**A comparison of crystals of space group P4mm by density of states near the Fermi level and Fermi velocity**

For this report I calculated the density of states near the Fermi level and Fermi velocity of 9 crystals of space group P4mm with LDA, using SIESTA 5.4.2, and the results are collected in the table. The atomic positions and cell shapes come from a relaxation that I had done before with rev-vdW-DF2. Unlike the other columns, the mean atomic mass comes from the formula and not from the calculations.

```json
[
  {"crystal": "MnGeO2", "mean atomic mass (u)": 40, "DOS within 0.2 eV of the Fermi level (states/eV per atom)": 0.3, "mean Fermi velocity (×10⁵ m/s)": 3.49},
  {"crystal": "CuSnO2", "mean atomic mass (u)": 54, "DOS within 0.2 eV of the Fermi level (states/eV per atom)": 0.5, "mean Fermi velocity (×10⁵ m/s)": 3.01},
  {"crystal": "GaInO2", "mean atomic mass (u)": 54, "DOS within 0.2 eV of the Fermi level (states/eV per atom)": 0.3, "mean Fermi velocity (×10⁵ m/s)": 2.65},
  {"crystal": "Fe2PBr", "mean atomic mass (u)": 56, "DOS within 0.2 eV of the Fermi level (states/eV per atom)": 0.7, "mean Fermi velocity (×10⁵ m/s)": 2.52},
  {"crystal": "Fe2SeS", "mean atomic mass (u)": 56, "DOS within 0.2 eV of the Fermi level (states/eV per atom)": 0.6, "mean Fermi velocity (×10⁵ m/s)": 2.75},
  {"crystal": "AlInPBr", "mean atomic mass (u)": 63, "DOS within 0.2 eV of the Fermi level (states/eV per atom)": 0.4, "mean Fermi velocity (×10⁵ m/s)": 4.55},
  {"crystal": "InFePBr", "mean atomic mass (u)": 70, "DOS within 0.2 eV of the Fermi level (states/eV per atom)": 0.8, "mean Fermi velocity (×10⁵ m/s)": 2.42},
  {"crystal": "Mn2TeSe", "mean atomic mass (u)": 79, "DOS within 0.2 eV of the Fermi level (states/eV per atom)": 0.7, "mean Fermi velocity (×10⁵ m/s)": 2.65},
  {"crystal": "Fe2TeSe", "mean atomic mass (u)": 80, "DOS within 0.2 eV of the Fermi level (states/eV per atom)": 0.9, "mean Fermi velocity (×10⁵ m/s)": 2.36}
]
```

Crystals with a higher density of states near the Fermi level mostly have a lower Fermi velocity, though this is a tendency and not a strict rule. I noticed at least one case that does not fit. With 0.5 states/eV per atom, the density of states near the Fermi level of CuSnO2 is higher than the 0.3 states/eV per atom of GaInO2, but the Fermi velocity of CuSnO2 is higher, at 3.01 ×10⁵ m/s against 2.65 ×10⁵ m/s.